For 10 crystals that contain palladium, we calculated the maximum atomic spin moment and density of states near the Fermi level with PBE in SIESTA, and the results are listed in the table.

| crystal | structure | max. spin moment of an atom (μB) | DOS within 0.2 eV of the Fermi level (states/eV per atom) |
|---|---|---|---|
| FeNi5PdRe | P4/mmm | 3.202 | 1.34 |
| FePdIr6 | P4/mmm | 2.627 | 1.33 |
| CoNi2Pd | C2/m | 1.828 | 1.26 |
| Co2PdPt | Pmmm | 1.927 | 1.24 |
| Fe2Pd | P-3m1 | 2.850 | 1.11 |
| FeCoPd2 | Pmmm | 3.110 | 1.01 |
| Fe4Co3Pd | Cmmm | 2.915 | 0.94 |
| Co5PdSiGe2 | Amm2 | 1.134 | 0.86 |
| MnFeNi3Pd3 | P4mm | 3.693 | 0.69 |
| Fe3Pd2Pt | P4/mmm | 3.058 | 0.67 |

If you look for a link between density of states near the Fermi level and maximum atomic spin moment in these data, you will not find a clear one. Calculations of this kind do not show whether all of these crystals can be made. Some of them exist only on paper.